Below you will find maximum atomic spin moment and maximum gap near the Fermi level of 12 point defects in crystals that contain oxygen. The numbers come from BLYP calculations run in SIESTA 5.4.2. All structures used here come from an earlier relaxation with PBEsol.

| crystal | crystal structure | defect | max. spin moment of an atom (μB) | max. gap near the Fermi level (eV) |
|---|---|---|---|---|
| Li2TaNbO6 | R3 | Li vacancy (site 1 of 2), cell of 39 atoms | 0.1 | 3.309 |
| AlGa2InO6 | R3 | Ga vacancy (site 1 of 2), cell of 39 atoms | 0.4 | 2.651 |
| Li2ZrWO6 | R3 | V-doped, cell of 40 atoms | 0.2 | 2.641 |
| Ba3Hf2TiO9 | P-3m1 | Ba vacancy (site 1 of 2), cell of 29 atoms | 0.3 | 2.463 |
| TaNbO5 | Pmc2_1 | Mo-doped, cell of 28 atoms | 0.5 | 2.088 |
| AlGaO3 | R3c | Pb-doped, cell of 40 atoms | 0.2 | 1.966 |
| LiAlO2 | P4_12_12 | Al interstitial, cell of 33 atoms | 0.2 | 1.849 |
| SnSiO4 | P2_1 | P-doped, cell of 24 atoms | 0.7 | 1.119 |
| SnSeO4 | Pnma | In-doped, cell of 24 atoms | 0.6 | 0.936 |
| Zr3GeO8 | I-42m | V-doped, cell of 24 atoms | 1.0 | 0.903 |
| BaMnO3 | P6_3/mmc | Mn vacancy, cell of 39 atoms | 2.5 | 0.502 |
| GaCuW2O8 | P2 | F-doped, cell of 24 atoms | 0.5 | 0.485 |

The Li vacancy in Li2TaNbO6 comes out on top for maximum gap near the Fermi level with 3.309 eV, while F-doped GaCuW2O8 sits at the bottom with 0.485 eV. Sorting by maximum atomic spin moment mostly sorts by maximum gap near the Fermi level in reverse: crystals with a larger maximum atomic spin moment generally show a smaller maximum gap near the Fermi level.

Compare the Ga vacancy in AlGa2InO6 with Pb-doped AlGaO3: the Ga vacancy in AlGa2InO6 has the larger maximum atomic spin moment, 0.4 μB against 0.2 μB, and still its maximum gap near the Fermi level is larger, 2.651 eV against 1.966 eV. P-doped SnSiO4 and F-doped GaCuW2O8 do not follow the trend either. The maximum atomic spin moment of P-doped SnSiO4 is larger (0.7 μB versus 0.5 μB), while its maximum gap near the Fermi level is larger (1.119 eV versus 0.485 eV for F-doped GaCuW2O8). The 3 crystals that contain lithium have a mean maximum gap near the Fermi level of 2.600 eV, against 1.457 eV for the rest.